# Calculated maximum shift of a host atom and outward shift of the neighbours of point defects in crystals that contain carbon

Shown below are 7 point defects in crystals that contain carbon with their maximum shift of a host atom and outward shift of the neighbours. All values were calculated with r2SCAN using the unnamed plane-wave code.

| crystal | crystal structure | defect | max. shift of a host atom (Å) | mean outward shift of neighbours (Å) |
|---|---|---|---|---|
| VSiC2 | P3m1 | C vacancy (site 1 of 6), cell of 47 atoms | 0.195 | -0.173 |
| Si3Ge3SnC | Pmm2 | C vacancy, cell of 31 atoms | 0.639 | -0.095 |
| Si2Ge3C | P3m1 | Si-on-Ge antisite (next to 1 C), cell of 54 atoms | 0.055 | -0.044 |
| Ta2CN | Cmc2_1 | C-on-N antisite, cell of 32 atoms | 0.014 | -0.005 |
| Ta2Nb4C3 | Cm | Nb vacancy (site 1 of 4), cell of 26 atoms | 0.091 | 0.090 |
| Hf2Ti2C3N | R-3m | Ti vacancy, cell of 31 atoms | 0.140 | 0.106 |
| GeC | P6_3mc | Ge vacancy (site 1 of 2), cell of 31 atoms | 0.212 | 0.198 |

The largest outward shift of the neighbours in the table belongs to the Ge vacancy in GeC (0.198 Å), the smallest to the C vacancy in VSiC2 (-0.173 Å). No consistent pattern links the maximum shift of a host atom to the outward shift of the neighbours in these data. Grouping the table shows a mean outward shift of the neighbours of -0.104 Å among the 3 crystals that contain silicon and of 0.097 Å among the remainder.